For each of 6 crystals that contain aluminium, the workflow calculated the effective electron mass and band gap with RPBE, using PySCF 2.15.1. The results are collected in the following table. A prior relaxation with r2SCAN provided the crystal structures on which these calculations are based. The band gaps obtained here with RPBE are usually below those found by measurement.

```json
[
  {"crystal": "LuY3Al2O9", "structure": "P31m", "electron mass (mₑ)": 0.426, "band gap (eV)": 4.1},
  {"crystal": "YAlO3", "structure": "P3m1", "electron mass (mₑ)": 0.400, "band gap (eV)": 2.9},
  {"crystal": "Al2AsP", "structure": "F-43m", "electron mass (mₑ)": 0.321, "band gap (eV)": 1.6},
  {"crystal": "Al2AsP", "structure": "Ima2", "electron mass (mₑ)": 0.306, "band gap (eV)": 1.4},
  {"crystal": "Al3InAg4Te8", "structure": "C2", "electron mass (mₑ)": 0.104, "band gap (eV)": 0.9},
  {"crystal": "AlIn3Ag4Te8", "structure": "C2", "electron mass (mₑ)": 0.058, "band gap (eV)": 0.4}
]
```

Of the crystals in the table, LuY3Al2O9 has the largest effective electron mass, at 0.426 mₑ, and AlIn3Ag4Te8 the smallest effective electron mass, at 0.058 mₑ. The ranking by band gap follows the ranking by effective electron mass exactly, for every crystal in the table.